For 6 crystals of three elements, the density of states near the Fermi level and net spin moment per atom listed here were obtained from calculations with LDA, carried out in GPAW 26.7.0. These calculations start from structures that had been relaxed with r2SCAN. The values of mean atomic mass are taken from the formula of each crystal and were not calculated.

\begin{tabular}{lrrr}
\hline
crystal & DOS within 0.2 eV of the Fermi level (states/eV per atom) & net moment per atom (μB) & mean atomic mass (u) \\
\hline
Mn6AlNi (Pm-3) & 1.9 & 1.8 & 51.9 \\
Co6NiIr (P-6m2) & 1.1 & 1.3 & 75.6 \\
Ga4CoIr3 (Im-3m) & 0.5 & 0.0 & 114.3 \\
Sr2CrO4 (I4/mmm) & 0.4 & 0.3 & 41.6 \\
Mn5FeGe2 (Amm2) & 1.3 & 1.7 & 59.5 \\
CoCu2Sn (Heusler) & 0.8 & 0.2 & 76.2 \\
\hline
\end{tabular}

Of the crystals in the table, Mn6AlNi has the highest density of states near the Fermi level, at 1.9 states/eV per atom, and Sr2CrO4 the lowest, at 0.4 states/eV per atom. In general, a larger net spin moment per atom is accompanied by a higher density of states near the Fermi level, though the relation is not strict. An exception is found in Sr2CrO4 and Ga4CoIr3. The net spin moment per atom of Sr2CrO4 is larger (0.3 μB against 0.0 μB), but its density of states near the Fermi level, at 0.4 states/eV per atom, is lower than that of Ga4CoIr3, at 0.5 states/eV per atom.